Results for crystals that contain oxygen: band gaps

The table lists band gaps for 10 crystals that contain oxygen, calculated with r2SCANh in VASP. Structural relaxation was performed separately, with PBEsol. Unlike the other quantities, the mean atomic mass requires no calculation of the crystal. It is fixed by the formula.

| crystal | structure | band gap (eV) | mean atomic mass (u) |
|---|---|---|---|
| Lu2O3 | P-3m1 | 5.5 | 79.6 |
| AlBiO3 | R3c | 4.0 | 56.8 |
| BaTeO3 | P2_1/m | 3.6 | 62.6 |
| Nb2O5 | Pmmn | 3.4 | 38.0 |
| NaLaTi2O6 | P4/mmm | 3.3 | 35.4 |
| KLaTi2O6 | Amm2 | 3.1 | 37.0 |
| Ti2N2O | Cmc2_1 | 3.1 | 27.9 |
| SrTiO3 | P4mm | 3.1 | 36.7 |
| TiSiO4 | Cmcm | 2.9 | 23.3 |
| SrTeO3 | P2_1/m | 2.6 | 52.6 |

Band gap ranges from 2.6 eV for SrTeO3 to 5.5 eV for Lu2O3. Crystals with a higher mean atomic mass mostly have a larger band gap as well. The tendency does not hold for SrTeO3 compared with NaLaTi2O6. Although the mean atomic mass of SrTeO3 is higher (52.6 u against 35.4 u), its band gap, 2.6 eV, is smaller than the 3.3 eV of NaLaTi2O6. Averaged over the 5 crystals that contain titanium, the band gap is 3.1 eV. Averaged over the rest, it is 3.8 eV.